This table collects calculated work function, surface energy and density of states near the Fermi level for 8 films with (100) faces. The calculations were carried out in SIESTA 5.4.2 with PBEsol.

```
crystal        crystal structure    film  work function (eV)  surface energy (J/m²)  DOS within 0.2 eV of the Fermi level (states/eV per atom)
SrCuPbO3(100)               Imm2   3.5 Å               2.360                  0.604                                                        0.2
ZrTa2C3(100)              P2_1/m  16.6 Å               3.255                  3.573                                                        0.3
CoCuSi2(100)              Pmn2_1  10.2 Å               4.630                  2.167                                                        0.5
SrPd2As2(100)             P4/nmm   8.8 Å               3.817                  0.940                                                        0.5
InPd3(100)                I4/mmm   4.1 Å               4.669                  1.717                                                        0.6
CuW(100)                  P4/nmm   4.8 Å               3.558                  3.165                                                        0.7
CoReB(100)                  Pnma   5.6 Å               5.132                  3.989                                                        0.8
Ni3Pd2(100)                 C2/m   3.7 Å               4.824                  2.494                                                        1.8
```

- Crystals whose work function is larger mostly turn out to have a higher density of states near the Fermi level as well.
- One exception concerns CoCuSi2(100) and CuW(100). The work function is larger for CoCuSi2(100) (4.630 eV) than for CuW(100) (3.558 eV), while the density of states near the Fermi level of CoCuSi2(100), at 0.5 states/eV per atom, is lower than that of CuW(100), at 0.7 states/eV per atom.
- The work function is largest for CoReB(100), at 5.132 eV, and smallest for SrCuPbO3(100), at 2.360 eV.
- Taking the 3 crystals that contain copper on their own gives a mean work function of 3.516 eV, while the rest of the table averages 4.339 eV.